Formation energy, lattice parameter a and density across crystals with the Heusler structure that contain cobalt

This table covers 12 crystals with the Heusler structure that contain cobalt and gives formation energy, lattice parameter a and density for each. The values come from PET-OMat-S calculations run in UPET 0.3.1.

| crystal | formation energy (eV/atom) | a (Å) | density (g/cm³) |
|---|---|---|---|
| MnCo2Si | -0.45 | 5.63 | 7.474 |
| MnAlCo2 | -0.38 | 5.68 | 7.224 |
| CrAlCo2 | -0.25 | 5.71 | 7.041 |
| MnCo2Ge | -0.27 | 5.74 | 8.640 |
| Cr2GaCo | 0.15 | 5.87 | 7.653 |
| MnCo2Sn | -0.12 | 5.99 | 9.019 |
| NbCo2Ir | -0.02 | 6.00 | 12.387 |
| CoCu2Sn | 0.19 | 6.06 | 9.100 |
| Co2AgSn | 0.20 | 6.14 | 9.870 |
| AlCoAg2 | 0.16 | 6.23 | 8.268 |
| ScHfCo2 | -0.40 | 6.28 | 9.140 |
| CoAg2Pb | 0.48 | 6.73 | 10.480 |

Where the density is higher, the lattice parameter a is mostly larger too. Exceptions exist. Take NbCo2Ir: its density, 12.387 g/cm³, is higher than that of AlCoAg2, 8.268 g/cm³. Yet its lattice parameter a, 6.00 Å, is smaller than that of AlCoAg2, 6.23 Å. The 3 crystals that contain silver have a mean lattice parameter a of 6.37 Å. The others average 5.88 Å. The lattice parameter a of CoAg2Pb is the largest here, at 6.73 Å. That of MnCo2Si is the smallest, at 5.63 Å.